Calculations with VASP at the HSE03 level have now been completed for 18 crystals that contain mercury, and the table gives their band gaps. The crystal structures used here had been relaxed beforehand with PBEsol. As for the mean atomic mass, it is given by the formula rather than computed.

| crystal | band gap (eV) | mean atomic mass (u) |
|---|---|---|
| ZnCdHgTe3 (P3m1) | 0.77 | 126.86 |
| Zn2CdHgP2Cl2 (Pmm2) | 2.04 | 72.08 |
| CdHgS2 (R3m) | 0.96 | 94.28 |
| Zn4Cd2Hg2P4Br3Cl (Fmm2) | 1.98 | 80.41 |
| HgSe (rock salt) | 0.00 | 139.78 |
| ZnHgS2 (P3m1) | 1.30 | 82.52 |
| MgHgTe2 (P-4m2) | 1.22 | 120.02 |
| Zn2HgSeS2 (P3m1) | 0.86 | 79.07 |
| HgPbTeSe (R3m) | 0.00 | 153.59 |
| Hg3Te2Se (I-4m2) | 0.00 | 155.99 |
| Mg3HgTe3S (P3m1) | 1.19 | 86.05 |
| HgPbSeS (P3m1) | 0.86 | 129.71 |
| HgH2 (rutile) | 2.32 | 67.54 |
| Hg2SeS (P-4m2) | 0.00 | 128.05 |
| Zn2CdHgP2BrCl (Cm) | 2.01 | 77.63 |
| Zn3CdHgSe5 (Imm2) | 1.35 | 90.40 |
| Zn4Cd2Hg2P4BrCl3 (Fmm2) | 2.00 | 74.85 |
| HgPb3Te3S (P3m1) | 0.00 | 154.63 |

Looking across the table, band gap tends to fall as mean atomic mass rises, although the trend is not strict. Against this trend, Zn3CdHgSe5 has a higher mean atomic mass than Zn2HgSeS2 (90.40 u and 79.07 u), but its band gap of 1.35 eV is larger than the 0.86 eV of Zn2HgSeS2. Close in mean atomic mass, at 79.07 u and 77.63 u, Zn2HgSeS2 and Zn2CdHgP2BrCl still lie well apart in band gap, with 0.86 eV and 2.01 eV. Averaged over the 4 crystals that contain chlorine, the band gap is 2.01 eV, compared with 0.77 eV for all others.